12 point defects in crystals that contain carbon were calculated with SevenNet-0 in SevenNet. The table gives their maximum shift of a host atom and outward shift of the neighbours.

```
crystal   crystal structure                                             defect  max. shift of a host atom (Å)  mean outward shift of neighbours (Å)
Hf2Si3C5               P3m1         Hf vacancy (site 1 of 2), cell of 29 atoms                           0.26                                   0.1
NbC               rock salt                       Nb vacancy, cell of 31 atoms                           0.04                                   0.0
GeC7                  P-43m          C vacancy (next to 4 C), cell of 31 atoms                           0.30                                  −0.1
NbWC2                 P-6m2                       Nb vacancy, cell of 31 atoms                           0.36                                   0.0
Ti3W3C5                  Cm         Ti vacancy (site 1 of 2), cell of 32 atoms                           0.07                                   0.0
Hf2W2C3                R-3m                       Hf vacancy, cell of 27 atoms                           0.18                                   0.0
Al4C3                  R-3m          C vacancy (6-fold site), cell of 27 atoms                           0.09                                   0.1
Si4SnC5                Imm2  Si-on-C antisite (next to 3 Si), cell of 30 atoms                           0.38                                   0.4
C                   diamond                        C vacancy, cell of 53 atoms                           0.23                                   0.2
VSiC2                  P3m1          C vacancy (site 4 of 6), cell of 47 atoms                           0.23                                  −0.1
TaNb2C3               P-3m1                Ta-on-Nb antisite, cell of 24 atoms                           0.02                                   0.0
TaNbC2                 Pmm2                       Nb vacancy, cell of 31 atoms                           0.19                                   0.1
```

Outward shift of the neighbours and maximum shift of a host atom look unrelated across these entries. The Si-on-C antisite in Si4SnC5 has the largest maximum shift of a host atom in the table, 0.38 Å, and the Ta-on-Nb antisite in TaNb2C3 the smallest, 0.02 Å. The 3 crystals that contain silicon have a mean maximum shift of a host atom of 0.29 Å, the others one of 0.16 Å.